I've put the band gaps of 10 crystals that contain germanium into the table below. The figures come from HSE06@PBE calculations run in GPAW. Bear in mind that the structures were relaxed with a different method, r2SCAN+D3(BJ), before these runs. The mean atomic mass isn't a calculated result, of course: it follows directly from the formula.

| crystal | structure | band gap (eV) | mean atomic mass (u) |
|---|---|---|---|
| GeAs | C2/m | 0.8 | 74 |
| GeSn2Se6 | C2/m | 0.8 | 87 |
| Ge3Se2S4 | P-1 | 1.0 | 56 |
| CdGeBr6 | R3 | 2.4 | 83 |
| GeS2 | Ibam | 3.0 | 46 |
| GeBr4 | P-43m | 3.5 | 78 |
| Si3GeC2O4 | C2 | 3.7 | 24 |
| ZnGeCl6 | C2 | 3.8 | 44 |
| Al2Ge4O11 | P-1 | 4.2 | 31 |
| MgGeO3 | R-3 | 5.9 | 29 |

The mean band gap is 4.6 eV for the 3 crystals that contain oxygen and 2.2 eV for all the others. There is a general tendency for the mean atomic mass to be lower where the band gap is larger. The trend breaks down for CdGeBr6 and GeAs. Although CdGeBr6 has the larger band gap of the two (2.4 eV and 0.8 eV), its mean atomic mass is higher than that of GeAs (83 u and 74 u). There's a further case with GeBr4 and Ge3Se2S4. Of the two, GeBr4 has the larger band gap, 3.5 eV compared with 1.0 eV, but its mean atomic mass of 78 u is higher than the 56 u of Ge3Se2S4.